**Formation energy and lattice parameter c across crystals of space group P4/mbm that contain arsenic**

Logged here are 11 crystals of space group P4/mbm that contain arsenic with their formation energy and lattice parameter c, computed at the PBE level using VASP. The mean atomic mass given in the table is simply taken from the formula of each crystal.

```
crystal,formation energy (eV/atom),mean atomic mass (u),c (Å)
Dy9Ni2As4,-0.89,125.3,4.00
Zn2Ni5B2As,-0.19,52.1,2.87
Tm4Zr5Fe2As4,-0.69,102.9,3.81
V9Co2As4,-0.25,58.4,3.34
Y9Co2As4,-0.85,81.2,4.02
Zr9Co2As4,-0.82,82.6,3.71
Hf9Co2As4,-0.73,134.9,3.63
Dy9Co2As4,-0.84,125.3,4.00
Er4Zr5Co2As4,-0.77,102.8,3.81
Zr7Hf2Co2As4,-0.82,94.2,3.71
Dy4Zr5Ni2As4,-0.81,101.5,3.87
```

The largest lattice parameter c in the table belongs to Y9Co2As4 (4.02 Å), and the smallest to Zn2Ni5B2As (2.87 Å). Taken across the table, the crystals with the larger lattice parameter c mostly show the lower formation energy. Compare Tm4Zr5Fe2As4 and Zr9Co2As4. Although Tm4Zr5Fe2As4 has the larger lattice parameter c (3.81 Å, with 3.71 Å for Zr9Co2As4), its formation energy is higher, at -0.69 eV/atom against -0.82 eV/atom.